The table contains 8 point defects in crystals that contain arsenic. For each crystal it shows the distance to the site's neighbours and change in volume per atom, calculated with PBE in the unnamed code.

```
crystal	crystal structure	defect	mean distance to neighbours (Å)	change in volume (%)
AlGa3As2P2	Cm	Pb-doped, cell of 32 atoms	2.717	3.190
GaAs	zinc blende	Sn-doped, cell of 32 atoms	2.671	2.680
Al2Ga2AsPN2	P2	Sb-doped, cell of 32 atoms	2.547	2.466
Ga4In3As2P5	Cm	11.1% Sn	2.612	0.848
Ga2InAs2P	P3m1	Mg-doped, cell of 24 atoms	2.552	0.683
Al2Ga2AsP3	Cm	Ge-doped, cell of 32 atoms	2.453	0.226
Ga2SbAs	R3m	Ge-doped, cell of 28 atoms	2.493	-0.146
Al7As5P2	R3m	S-doped, cell of 42 atoms	2.458	-0.549
```

When the crystals are compared by distance to the site's neighbours, those with a larger distance to the site's neighbours mostly also have a larger change in volume per atom. The tendency does not hold for Ga4In3As2P5 with 11.1% Sn and Sb-doped Al2Ga2AsPN2. For Ga4In3As2P5 with 11.1% Sn, the distance to the site's neighbours is 2.612 Å and the change in volume per atom is 0.848 %. For Sb-doped Al2Ga2AsPN2, they are 2.547 Å and 2.466 %. So Ga4In3As2P5 with 11.1% Sn has the larger distance to the site's neighbours but the smaller change in volume per atom. The largest distance to the site's neighbours in the table belongs to Pb-doped AlGa3As2P2 (2.717 Å), and the smallest to Ge-doped Al2Ga2AsP3 (2.453 Å).